Calculated volume per atom and density of crystals that contain oxygen

We calculate the volume per atom and density of 9 crystals that contain oxygen with MACE-MPA-0+D3(BJ), using MACE, and collect the results in the table below. The formula alone fixes the mean atomic mass, so this column does not come from the calculations.

```
crystal             volume per atom (Å³)  mean atomic mass (u)  density (g/cm³)
ScAlBi2O6 (R3)                    12.505                  58.6            7.780
Hf2GeSnO8 (I-4m2)                 12.513                  56.4            7.479
Sr2ZrHfO6 (P4/mcc)                13.930                  54.1            6.449
La3NbO7 (Cmcm)                    14.893                  56.5            6.301
ScAlGaInO6 (Cm)                   11.818                  35.2            4.953
Mg3Zn4O7 (Imm2)                   12.018                  31.9            4.406
As2O3 (P2_1/c)                    16.544                  39.6            3.971
Ca2ZrTiO6 (Amm2)                  13.583                  31.5            3.854
SiGeO4 (P2)                       13.214                  27.5            3.450
```

Of all entries, ScAlBi2O6 shows the highest density (7.780 g/cm³) and SiGeO4 the lowest (3.450 g/cm³). As the mean atomic mass rises, the density tends to rise too.

La3NbO7 and Hf2GeSnO8 go against the tendency. The mean atomic mass of La3NbO7 is higher (56.5 u, compared with 56.4 u), and still its density is lower: 6.301 g/cm³ compared with 7.479 g/cm³. La3NbO7 carries the heavier atoms, yet Hf2GeSnO8 is the denser crystal. This follows from the space each atom takes: 14.893 Å³ in La3NbO7 against 12.513 Å³ in Hf2GeSnO8.